The following table reports calculated values of the elastic constant C44, elastic constant C33 and elastic constant C11 for 8 crystals of space group P-6m2, obtained at the SevenNet-l3i5 level in SevenNet.

```
crystal    C44 (GPa)  C33 (GPa)  C11 (GPa)
MgScInC         15.7      83.78     107.30
Na2SnPbO4       31.6     133.78      83.74
ZnCr4SiC2       44.0     376.62     225.72
CrNi3           57.4     424.23     367.88
Co5CuRu         67.6     328.72     301.81
AlCo6Mo         69.7     373.21     291.80
Y2ScAlO6        94.5     236.83     236.97
Nb3CN2         134.1     710.13     483.51
```

- On the whole, the elastic constant C33 and the elastic constant C11 rise together: where the elastic constant C33 is higher, the elastic constant C11 is usually higher too.
- One pair that goes against it is ZnCr4SiC2 and Co5CuRu. Although ZnCr4SiC2 has the higher elastic constant C33, 376.62 GPa compared with 328.72 GPa, its elastic constant C11 of 225.72 GPa is lower than the 301.81 GPa of Co5CuRu.
- The elastic constant C11 spans the range from 83.74 GPa for Na2SnPbO4 to 483.51 GPa for Nb3CN2.